Crystals of three elements compared by formation energy, density and mean nearest-neighbour distance

We calculate the formation energy, density and mean nearest-neighbour distance of 10 crystals of three elements with PBE+D3(BJ), using VASP, and collect the results in the table below.

| crystal | structure | formation energy (eV/atom) | density (g/cm³) | mean nearest-neighbour distance (Å) |
|---|---|---|---|---|
| BiSb3Te6 | C2/m | -0.1527 | 6.96 | 3.03 |
| GaBiI | P-3m1 | -0.2004 | 7.35 | 2.95 |
| SnSeS | R3m | -0.2030 | 5.63 | 2.71 |
| MoSnSe4 | P-3m1 | -0.2957 | 6.66 | 2.65 |
| Pt4Te3Se5 | P3m1 | -0.3611 | 10.11 | 2.59 |
| Ge4Te3S5 | Pm | -0.1822 | 5.13 | 2.50 |
| RuWO4 | P-6m2 | -1.1250 | 8.29 | 2.05 |
| Ag2SO4 | Fddd | -0.8951 | 5.35 | 1.74 |
| VOF3 | P4_1 | -2.5921 | 3.21 | 1.73 |
| Si3Sb2O9 | P6_3/m | -2.3194 | 4.11 | 1.69 |

The formation energy ranges from -2.5921 eV/atom for VOF3 to -0.1527 eV/atom for BiSb3Te6. The data show a broad trend in which the formation energy is higher where the mean nearest-neighbour distance is larger. SnSeS departs from this trend: its mean nearest-neighbour distance is larger than that of Ge4Te3S5 (2.71 Å against 2.50 Å), yet its formation energy is lower (-0.2030 eV/atom against -0.1822 eV/atom).